What you see in the table are the formation energies of 16 crystals of space group Imm2, calculated with LDA using Quantum ESPRESSO. The mean atomic mass is just the formula's atomic masses averaged, so it is not an output of the calculations.

| crystal | formation energy (eV/atom) | mean atomic mass (u) |
|---|---|---|
| B3PN2 | -0.767 | 15 |
| Zn3Hg2Te4Se | -0.282 | 119 |
| P3N5 | -0.645 | 20 |
| Zn3Pb2Te4Se | -0.250 | 120 |
| Si5Ge2C3 | 0.526 | 32 |
| Al3PN2 | -1.191 | 23 |
| BaCaRu2O6 | -2.125 | 48 |
| Si2Ge3Sn | 0.041 | 65 |
| Al3As2P | -0.510 | 44 |
| Hf3MoN2 | -1.297 | 110 |
| ZrHf3N4 | -2.156 | 85 |
| In3SbAsP | -0.134 | 95 |
| HfTiV2O8 | -3.140 | 38 |
| Ti3MoN2 | -1.383 | 45 |
| ZrHf2CN2 | -1.842 | 81 |
| SrCaSn2O6 | -2.596 | 46 |

Of all the crystals here, Si5Ge2C3 has the highest formation energy, at 0.526 eV/atom, and HfTiV2O8 has the lowest, at -3.140 eV/atom. Sorting by formation energy tells you little about the mean atomic mass. The two don't follow each other in any obvious way in this set. For the 3 crystals that contain oxygen, the formation energy averages -2.620 eV/atom, compared with -0.761 eV/atom for the remaining ones.